### Antimony-doped crystals: maximum gap near the Fermi level and substitution energy

The table lists maximum gap near the Fermi level and substitution energy for 10 antimony-doped crystals, calculated with PBEsol in GPAW 26.7.0.

```json
[
  {"crystal": "Si14GeSn", "crystal structure": "P-42m", "defect": "Sb-doped, cell of 32 atoms", "max. gap near the Fermi level (eV)": 0.224, "substitution energy (eV)": 0.742},
  {"crystal": "GeTe", "crystal structure": "R3m", "defect": "Sb-doped, cell of 32 atoms", "max. gap near the Fermi level (eV)": 0.231, "substitution energy (eV)": 0.626},
  {"crystal": "Si5Sn", "crystal structure": "I-4m2", "defect": "Sb-doped, cell of 30 atoms", "max. gap near the Fermi level (eV)": 0.274, "substitution energy (eV)": 0.431},
  {"crystal": "SiGe", "crystal structure": "Imm2", "defect": "Sb-doped, +1.2% biaxial strain in the (110) plane, cell of 32 atoms", "max. gap near the Fermi level (eV)": 0.334, "substitution energy (eV)": 0.950},
  {"crystal": "Si5Ge3", "crystal structure": "R3m", "defect": "Sb-doped, cell of 32 atoms", "max. gap near the Fermi level (eV)": 0.338, "substitution energy (eV)": 0.897},
  {"crystal": "CdTe", "crystal structure": "zinc blende", "defect": "Sb-doped, cell of 32 atoms", "max. gap near the Fermi level (eV)": 0.559, "substitution energy (eV)": 1.479},
  {"crystal": "Al4AsP3", "crystal structure": "R3m", "defect": "Sb-doped, cell of 32 atoms", "max. gap near the Fermi level (eV)": 0.749, "substitution energy (eV)": 1.080},
  {"crystal": "Mg3ZnGe2O8", "crystal structure": "R-3m", "defect": "Sb-doped, cell of 28 atoms", "max. gap near the Fermi level (eV)": 1.212, "substitution energy (eV)": 2.262},
  {"crystal": "MgTe", "crystal structure": "wurtzite", "defect": "Sb-doped, cell of 36 atoms", "max. gap near the Fermi level (eV)": 1.968, "substitution energy (eV)": 2.393},
  {"crystal": "Si5SnC6", "crystal structure": "R3", "defect": "Sb-doped, cell of 48 atoms", "max. gap near the Fermi level (eV)": 2.187, "substitution energy (eV)": 2.139}
]
```

The maximum gap near the Fermi level and the substitution energy largely follow each other: a larger maximum gap near the Fermi level usually comes with a higher substitution energy. The trend does not hold for Sb-doped Si5Sn and Sb-doped Si14GeSn. With 0.274 eV against 0.224 eV, the maximum gap near the Fermi level of Sb-doped Si5Sn is larger, while its substitution energy, 0.431 eV against 0.742 eV, is lower. Averaged over the 5 crystals that contain germanium, the maximum gap near the Fermi level is 0.468 eV. For the rest it is 1.147 eV.